# Results for antimony-doped crystals that contain germanium: distance to the site's neighbours and substitution energy

The table lists the distance to the site's neighbours and substitution energy of 14 antimony-doped crystals that contain germanium, calculated with PET-MAD-S 1.6 in UPET.

```
crystal     crystal structure                      defect  mean distance to neighbours (Å)  substitution energy (eV)
Si3Ge3N8                   Pm  Sb-doped, cell of 28 atoms                             1.94                      3.28
CuPdSi2Ge2                R3m  Sb-doped, cell of 24 atoms                             2.87                      0.34
SnGeSiC                   R3m  Sb-doped, cell of 32 atoms                             2.49                      0.93
Si3Ge7                   Imm2  Sb-doped, cell of 30 atoms                             2.62                      0.71
Si5Ge6Sn                 P31m  Sb-doped, cell of 36 atoms                             2.65                      0.54
SiGe9                     R3m  Sb-doped, cell of 40 atoms                             2.61                      0.75
WSiGe                    I4mm  Sb-doped, cell of 27 atoms                             2.74                      1.67
Ti4AlGeC2               P-6m2  Sb-doped, cell of 32 atoms                             2.95                      0.40
SiGe11                     Cm  Sb-doped, cell of 24 atoms                             2.63                      0.71
Hf5Ge3               P6_3/mcm  Sb-doped, cell of 32 atoms                             2.99                      0.56
Si3Ge2SnC2               P3m1  Sb-doped, cell of 32 atoms                             2.20                      1.15
Si3Ge5                    R3m  Sb-doped, cell of 32 atoms                             2.62                      0.77
BeGeAs2                   R3m  Sb-doped, cell of 28 atoms                             2.61                      1.06
Ge3C                      R3m  Sb-doped, cell of 28 atoms                             2.32                      0.82
```

Sb-doped Hf5Ge3 shows the largest distance to the site's neighbours of the set, 2.99 Å, and Sb-doped Si3Ge3N8 the smallest, 1.94 Å. The distance to the site's neighbours and the substitution energy broadly move in opposite directions across the table. An exception is Sb-doped WSiGe. With a larger distance to the site's neighbours than Sb-doped SiGe9 (2.74 Å and 2.61 Å), it has the higher substitution energy (1.67 eV and 0.75 eV). Only neutral defects are considered. The pure elements serve as the reservoir for exchanged atoms.